Here are 13 point defects in crystals that contain gold. For each I give the defect formation energy, maximum shift of a host atom and outward shift of the neighbours as I calculated them at the PET-OMat-S level with UPET.

| crystal | crystal structure | defect | defect formation energy (eV) | max. shift of a host atom (Å) | mean outward shift of neighbours (Å) |
|---|---|---|---|---|---|
| LiAuS | Fddd | Li vacancy, cell of 23 atoms | 2.343 | 0.20 | 0.09 |
| Co3Au | Cu3Au type | Au-on-Co antisite, cell of 32 atoms | −0.118 | 0.12 | 0.09 |
| AlAuO2 | R-3m | Au vacancy, cell of 27 atoms | −0.123 | 0.08 | 0.08 |
| GaAuO2 | P6_3/mmc | Au vacancy, cell of 31 atoms | 0.016 | 0.06 | 0.06 |
| AgAu3 | Cu3Au type | Au-on-Ag antisite, cell of 32 atoms | 0.301 | 0.00 | 0.00 |
| LaAu2Si2 | I4/mmm | Si-on-Au antisite, cell of 25 atoms | 1.329 | 0.06 | −0.01 |
| Ni4CuAuSn2 | R-3m | Ni vacancy (next to 1 Au, 3 Cu, 6 Ni and 4 Sn), cell of 31 atoms | 0.060 | 0.30 | −0.02 |
| MnAuSn | half-Heusler | Sn vacancy, cell of 23 atoms | 2.328 | 0.06 | −0.06 |
| Li3Au | Fm-3m | Au-on-Li antisite (next to 8 Li), cell of 32 atoms | −1.328 | 0.07 | −0.07 |
| Fe2Ni2CuAu | Pm | Au vacancy, cell of 35 atoms | 0.913 | 0.12 | −0.07 |
| CuAuSn2 | P-6m2 | Cu-on-Sn antisite (next to 3 Au and 3 Cu), cell of 32 atoms | 0.930 | 0.11 | −0.07 |
| Sr2AlGa3Au4 | P-4m2 | Ga vacancy (5-fold site), cell of 29 atoms | 0.852 | 0.25 | −0.10 |
| Zr4CoAu | I422 | Co-on-Au antisite, cell of 24 atoms | 0.231 | 0.16 | −0.11 |

As far as I can tell, knowing the outward shift of the neighbours of a crystal in this set tells you little about its maximum shift of a host atom. All defects here are neutral. I computed their energies with atoms exchanged with the pure elements.